# Gap between filled and empty levels, substitution energy and maximum atomic spin moment for lead-doped crystals that contain sulfur

For 7 lead-doped crystals that contain sulfur we ran r2SCAN calculations in VASP. The table shows the resulting gap between filled and empty levels, substitution energy and maximum atomic spin moment.

<table>
<tr><th>crystal</th><th>crystal structure</th><th>defect</th><th>gap between filled and empty levels (eV)</th><th>substitution energy (eV)</th><th>max. spin moment of an atom (μB)</th></tr>
<tr><td>InBi2SbTe4S2</td><td>–</td><td>Pb-doped, sheet, cell of 20 atoms</td><td>0.000</td><td>0.355</td><td>0.063</td></tr>
<tr><td>Ga2Ag2TeS3</td><td>C2</td><td>Pb-doped, cell of 32 atoms</td><td>0.104</td><td>1.672</td><td>0.142</td></tr>
<tr><td>AlAgS2</td><td>I-42d</td><td>Pb-doped, cell of 32 atoms</td><td>0.154</td><td>3.243</td><td>0.129</td></tr>
<tr><td>Ga2S3</td><td>Cc</td><td>Pb-doped, cell of 30 atoms</td><td>0.307</td><td>2.168</td><td>0.225</td></tr>
<tr><td>Ga2TeS2</td><td>I4_1md</td><td>Pb-doped, cell of 30 atoms</td><td>0.365</td><td>1.683</td><td>0.276</td></tr>
<tr><td>MnGa2S4</td><td>I-4</td><td>Pb-doped, cell of 35 atoms</td><td>0.610</td><td>1.931</td><td>4.381</td></tr>
<tr><td>ZrP2S6</td><td>P4_2/m</td><td>Pb-doped, cell of 36 atoms</td><td>0.819</td><td>2.649</td><td>0.286</td></tr>
</table>

Crystals with a larger maximum atomic spin moment tend to have a larger gap between filled and empty levels as well, though not in every case. Not every pair follows this. For Pb-doped Ga2Ag2TeS3 the maximum atomic spin moment is 0.142 μB and the gap between filled and empty levels is 0.104 eV. For Pb-doped AlAgS2 they are 0.129 μB and 0.154 eV. So the larger maximum atomic spin moment here comes with the smaller gap between filled and empty levels.

These are neutral defects. Atoms removed or added are exchanged with the pure elements, and the energies refer to that.